For each of 6 sheets that contain sulfur, the table gives electron affinity, effective hole mass and band gap. These are optB86b-vdW results obtained with VASP 6.6.1. The calculations use structures relaxed earlier with PBE+D3(BJ).

| crystal | form | electron affinity (eV) | hole mass (mₑ) | band gap (eV) |
|---|---|---|---|---|
| WSeS | single layer | 3.707 | 0.47 | 1.792 |
| MoS2 | 2 layers | 4.386 | 0.99 | 1.194 |
| Mo2Se3S | 2 layers | 4.417 | 1.38 | 1.140 |
| HfS2 | 2 layers | 5.343 | 0.26 | 1.111 |
| SnS2 | 2 layers | 5.394 | 0.45 | 1.455 |
| ZrS2 | 3 layers | 5.542 | 0.27 | 0.946 |

As a tendency, electron affinity is smaller in crystals whose band gap is larger. One exception: SnS2, with band gap 1.455 eV, has an electron affinity of 5.394 eV, while Mo2Se3S, with band gap 1.140 eV, has 4.417 eV. So SnS2 has the larger band gap but its electron affinity is larger.